We calculate band gaps for 7 crystals of space group P-1 that contain fluorine with r2SCAN+D3(BJ), running VASP, and list the results below. Mean atomic mass needs no calculation. The formula fixes it.

| crystal | band gap (eV) | mean atomic mass (u) |
|---|---|---|
| PH20C20S12O4F6 | 0.0 | 13.6 |
| AuO2F6 | 0.0 | 38.1 |
| H7C14N2F | 0.3 | 9.3 |
| PTeH2C8F3 | 1.2 | 20.9 |
| PH2SeC8F3 | 1.5 | 17.7 |
| PH2C8OF3 | 1.5 | 13.5 |
| PH2C8SF3 | 1.6 | 14.5 |

The band gap and the mean atomic mass vary here without any clear connection. Among these crystals, 3 contain oxygen. Their band gap averages 0.5 eV, while the rest average 1.1 eV.